Calculations with PBE0 in the unnamed code supply the minimum direct gap and ionisation energy of the 6 films that contain nitrogen gathered in the following table. Prior to the calculations, PBE was used to relax the crystal structures.

| crystal | crystal structure | film | minimum direct gap (eV) | ionisation energy (eV) |
|---|---|---|---|---|
| ScAl3Ga2N6(010) | C2/m | 8.9 Å | 2.0 | 5.94 |
| YSc2N3(010) | C2/m | 14.8 Å | 2.0 | 3.61 |
| Y2ScInN4(100) | I4/mmm | 11.9 Å | 1.9 | 4.33 |
| In4P3N(11-20) | R3m | 10.2 Å | 1.8 | 5.93 |
| ScN(001) | rock salt | 11.3 Å | 1.7 | 4.43 |
| YScInN3(100) | Imm2 | 10.0 Å | 1.5 | 4.60 |

On average, the minimum direct gap is 1.7 eV for the 3 crystals that contain indium, against 1.9 eV for the rest. Judging from this table, the ionisation energy says little about the minimum direct gap.